For 14 crystals of space group P3m1 that contain nitrogen, the table gives the density and shear modulus, as calculated with PET-OMat-S in UPET 0.3.1. Mean atomic mass: taken from the formula, not from the calculations.

```
crystal	density (g/cm³)	mean atomic mass (u)	shear modulus (GPa)
Al3In3PN5	5.0	43.9	54
Sc4AlGa3N8	4.2	33.0	64
MgGeN2	4.2	31.2	71
B2AsN	4.6	27.6	76
ScAl3Ga2N6	4.1	29.1	92
Al4GaInN6	4.5	31.4	105
ZrNb4AlN6	7.3	47.8	113
Nb4CN3	7.8	53.2	117
Hf3Nb3CN5	10.8	74.7	133
Ta2Nb2C3N	11.1	74.7	138
Zr2HfCN2	9.0	66.8	145
ZrHfMo4N6	9.5	61.5	177
TiNb2MoN4	7.6	48.2	199
Ta3Nb5N8	10.5	70.0	215
```

The shear modulus is highest for Ta3Nb5N8 (215 GPa) and lowest for Al3In3PN5 (54 GPa). The shear modulus tends to be higher where the density is higher.

An exception: the density of Al3In3PN5 is higher than that of ScAl3Ga2N6 (5.0 g/cm³ against 4.1 g/cm³), but its shear modulus is lower (54 GPa against 92 GPa). Average shear modulus of the 5 crystals that contain aluminium: 86 GPa. Of the others: 141 GPa.